## Calculated lattice parameter a, linear thermal expansion coefficient at 300 K, basal-plane product of resistivity and mean free path and density for crystals with the hcp structure

Here are lattice parameter a, linear thermal expansion coefficient at 300 K, basal-plane product of resistivity and mean free path and density for 10 crystals with the hcp structure. None of these are measured. They were calculated with PBEsol in VASP.

<table>
<tr><th>crystal</th><th>a (Å)</th><th>linear thermal expansion at 300 K (×10⁻⁶/K)</th><th>basal-plane product of resistivity and mean free path (×10⁻¹⁶ Ω m²)</th><th>density (g/cm³)</th></tr>
<tr><td>Re</td><td>2.751</td><td>5.5</td><td>6.9</td><td>21.243</td></tr>
<tr><td>Sc</td><td>3.278</td><td>9.0</td><td>13.6</td><td>3.156</td></tr>
<tr><td>Pb</td><td>3.442</td><td>25.6</td><td>8.8</td><td>11.489</td></tr>
<tr><td>Zr</td><td>3.185</td><td>5.4</td><td>14.9</td><td>6.739</td></tr>
<tr><td>Ir</td><td>2.722</td><td>6.4</td><td>4.9</td><td>22.564</td></tr>
<tr><td>Os</td><td>2.730</td><td>4.7</td><td>6.4</td><td>22.712</td></tr>
<tr><td>Tc</td><td>2.722</td><td>7.0</td><td>5.5</td><td>11.633</td></tr>
<tr><td>Ru</td><td>2.692</td><td>5.8</td><td>5.1</td><td>12.607</td></tr>
<tr><td>Ti</td><td>2.896</td><td>7.4</td><td>12.4</td><td>4.766</td></tr>
<tr><td>Pd</td><td>2.718</td><td>10.7</td><td>3.9</td><td>12.103</td></tr>
</table>

Compare basal-plane product of resistivity and mean free path and density. In most cases, the crystal with the larger basal-plane product of resistivity and mean free path has the lower density. Os and Pd are one exception. The basal-plane product of resistivity and mean free path of Os is larger (6.4 ×10⁻¹⁶ Ω m² against 3.9 ×10⁻¹⁶ Ω m²). But its density is higher (22.712 g/cm³ against 12.103 g/cm³). Os has the highest density, at 22.712 g/cm³. Sc has the lowest, at 3.156 g/cm³.